# Band gaps in a set of crystals of space group R-3c that contain oxygen

To get a feel for how such data can be read, we start from a table of 9 crystals of space group R-3c that contain oxygen. Their band gaps were calculated with PBE+D3(BJ) in GPAW 26.7.0. The geometry of each crystal was taken from a previous relaxation, which used PBEsol as its method. The values of mean atomic mass are not outcomes of the calculations but follow from the formula of each crystal.

```
crystal  mean atomic mass (u)  band gap (eV)
LiBiO3                  52.78          0.617
AgNO3                   33.97          1.555
MgGeO3                  28.99          2.639
Ga2O3                   37.49          2.770
CdCO3                   34.48          2.891
NaNO3                   17.00          3.071
LiNO3                   13.79          3.103
ZnCO3                   25.08          3.729
MgCO3                   16.86          5.076
```

Of all the crystals listed, MgCO3 has the largest band gap (5.076 eV) and LiBiO3 the smallest (0.617 eV). As a rule of thumb for this table, a larger band gap mostly comes with a lower mean atomic mass, even if not every pair of crystals follows it. The comparison of Ga2O3 with AgNO3 goes against the trend. Although Ga2O3 has the larger band gap of the two, 2.770 eV rather than 1.555 eV, its mean atomic mass is higher: 37.49 u against 33.97 u. It can also help to split the table into groups. The 3 crystals that contain carbon have a mean band gap of 3.899 eV, while the rest have a mean of 2.292 eV.